# Results for copper vacancies: outward shift of the neighbours, density of states near the Fermi level and defect formation energy

This table gives calculated values, not measured ones: the outward shift of the neighbours, density of states near the Fermi level and defect formation energy of 9 copper vacancies, obtained with PBEsol in the unnamed plane-wave code.

| crystal | crystal structure | defect | mean outward shift of neighbours (Å) | DOS within 0.4 eV of the Fermi level (states/eV per atom) | defect formation energy (eV) |
|---|---|---|---|---|---|
| CoCuPt2 | Pmmm | Cu vacancy, cell of 31 atoms | 0.0 | 0.977 | 1.411 |
| Co3CuN | Pm-3m | Cu vacancy, cell of 34 atoms | 0.0 | 1.132 | 1.400 |
| Ni2Cu7 | P-31m | Cu vacancy (next to 10 Cu and 2 Ni), cell of 26 atoms | 0.0 | 0.617 | 1.349 |
| AlCoCu2 | R-3m | Cu vacancy, cell of 35 atoms | 0.0 | 0.698 | 1.299 |
| In3Cu8Ag | R3m | Cu vacancy (site 2 of 4), cell of 35 atoms | 0.0 | 0.381 | 0.972 |
| AlCu | C2/m | Cu vacancy (site 3 of 3), cell of 29 atoms | 0.0 | 0.205 | 0.866 |
| AlCu6Sn | Pmm2 | Cu vacancy (site 1 of 4), cell of 31 atoms | 0.0 | 0.304 | 0.763 |
| Al2Cu | Cmcm | Cu vacancy, cell of 35 atoms | 0.0 | 0.340 | 0.654 |
| Ti2Al2Cu2PtIr | P-4m2 | Cu vacancy (site 1 of 2), cell of 31 atoms | -0.1 | 0.576 | 0.331 |

A higher density of states near the Fermi level tends to go with a higher defect formation energy in this table. The tendency does not hold between the Cu vacancy in Ti2Al2Cu2PtIr and the Cu vacancy in AlCu: the density of states near the Fermi level is 0.576 states/eV per atom for the Cu vacancy in Ti2Al2Cu2PtIr and 0.205 states/eV per atom for the Cu vacancy in AlCu, but the defect formation energy is 0.331 eV for the Cu vacancy in Ti2Al2Cu2PtIr and 0.866 eV for the Cu vacancy in AlCu, so the Cu vacancy in Ti2Al2Cu2PtIr has the lower defect formation energy. The density of states near the Fermi level ranges from 0.205 states/eV per atom for the Cu vacancy in AlCu to 1.132 states/eV per atom for the Cu vacancy in Co3CuN. The 3 crystals that contain cobalt have a mean density of states near the Fermi level of 0.936 states/eV per atom, the others a mean of 0.404 states/eV per atom.